**Crystals of three elements: reflectance at 589 nm and refractive index at 193 nm**

Each row of the table belongs to one of 9 crystals of three elements and gives reflectance at 589 nm and refractive index at 193 nm, calculated with BEEF-vdW in VASP 6.6.1.

```
crystal          structure  reflectance at 589 nm (%)  refractive index at 193 nm
Sc2Ge2O7              C2/m                      11.32                       2.245
SrSiO3    cubic perovskite                      11.33                       2.306
SrGeO3    cubic perovskite                      13.33                       2.296
CdCN2                 R-3m                      15.07                       2.170
ZnCN2                 R-3m                      16.56                       2.014
AlAgO2                R-3m                      19.61                       0.931
ScAgO2                R-3m                      19.86                       1.699
Ag4TeSe5              I4/m                      55.44                       1.118
Cu4TeSe5              I4/m                      64.64                       1.263
```

A tendency is clear: where the reflectance at 589 nm is higher, the refractive index at 193 nm is mostly lower. Compare Cu4TeSe5 with AlAgO2: Cu4TeSe5 has the higher reflectance at 589 nm, 64.64 % against 19.61 %, and still its refractive index at 193 nm (1.263) is higher than that of AlAgO2 (0.931). Looking at the refractive index at 193 nm alone, the range runs from 0.931 for AlAgO2 to 2.306 for SrSiO3.